This file holds Young's modulus, bulk modulus, mean nearest-neighbour distance and lattice parameter c for 12 crystals of space group Pmn2_1 that contain phosphorus. The values come from PET-MAD-S 1.6 calculations run in UPET. Not all of these crystals may be possible to make. Calculations of this kind do not show this. Some exist only on paper.

```
crystal	Young's modulus (GPa)	bulk modulus (GPa)	mean nearest-neighbour distance (Å)	c (Å)
In2SbP	64	52.04	2.6196	6.211
Zr2AlP	201	126.58	2.5943	5.357
In3AsP2	73	61.58	2.5695	5.972
LiBiPCl	37	22.45	2.5465	4.447
Ca6AsPN2	104	63.20	2.5147	6.651
Ga2InSbAsP	83	57.84	2.4788	5.918
OsBiP	239	147.07	2.4697	6.428
OsSbP	279	148.48	2.4473	6.328
RuWP2	217	181.62	2.4151	6.187
Ru2AsP	219	178.45	2.3857	6.185
Ag3PSe4	36	40.95	2.3738	6.671
GaAlP2	122	80.71	2.3647	6.353
```

RuWP2 has the highest bulk modulus in the table, 181.62 GPa. LiBiPCl has the lowest bulk modulus, 22.45 GPa. In most cases, the bulk modulus is higher where the Young's modulus is higher. This is a tendency, not a rule. Compare OsBiP and RuWP2. OsBiP has the higher Young's modulus, 239 GPa against 217 GPa. But its bulk modulus is lower, 147.07 GPa against 181.62 GPa. For the 3 crystals that contain indium, the bulk modulus averages 57.15 GPa. For the remaining crystals it averages 109.95 GPa.